For 6 films that contain magnesium I ran vdW-DF-cx calculations in SIESTA. The table shows the resulting ionisation energy, electron affinity and minimum direct gap. The structures were relaxed beforehand with PBE, not with the method used for these values.

<table>
<tr><th>crystal</th><th>crystal structure</th><th>film</th><th>ionisation energy (eV)</th><th>electron affinity (eV)</th><th>minimum direct gap (eV)</th></tr>
<tr><td>Ca2MgZn3Sb4(10-11)</td><td>–</td><td>14 Å, Mg at the surface</td><td>3.3</td><td>2.8</td><td>0.6</td></tr>
<tr><td>MgZn4CdO6(010)</td><td>Cm</td><td>5.0 Å</td><td>6.4</td><td>4.4</td><td>2.0</td></tr>
<tr><td>MgZn2Te3(11-20)</td><td>P3m1</td><td>8.9 Å</td><td>5.4</td><td>3.3</td><td>2.2</td></tr>
<tr><td>MgTe(10-10)</td><td>P6_3mc</td><td>8.0 Å</td><td>5.6</td><td>3.5</td><td>2.2</td></tr>
<tr><td>Mg4ZnS5(100)</td><td>C2/m</td><td>15.9 Å</td><td>4.9</td><td>3.6</td><td>1.3</td></tr>
<tr><td>KMgSb(100)</td><td>P4/nmm</td><td>4.8 Å</td><td>2.8</td><td>1.4</td><td>1.4</td></tr>
</table>

Of all the entries, MgZn4CdO6(010) comes out with the largest electron affinity (4.4 eV), while the smallest electron affinity belongs to KMgSb(100) (1.4 eV). As a rough trend, the entries with a higher ionisation energy also have a larger electron affinity. I'd point to MgZn2Te3(11-20) and Mg4ZnS5(100) as one exception. The ionisation energy is 5.4 eV for MgZn2Te3(11-20) and 4.9 eV for Mg4ZnS5(100), while the electron affinity is 3.3 eV for MgZn2Te3(11-20) and 3.6 eV for Mg4ZnS5(100), so the electron affinity of MgZn2Te3(11-20) is smaller despite its higher ionisation energy.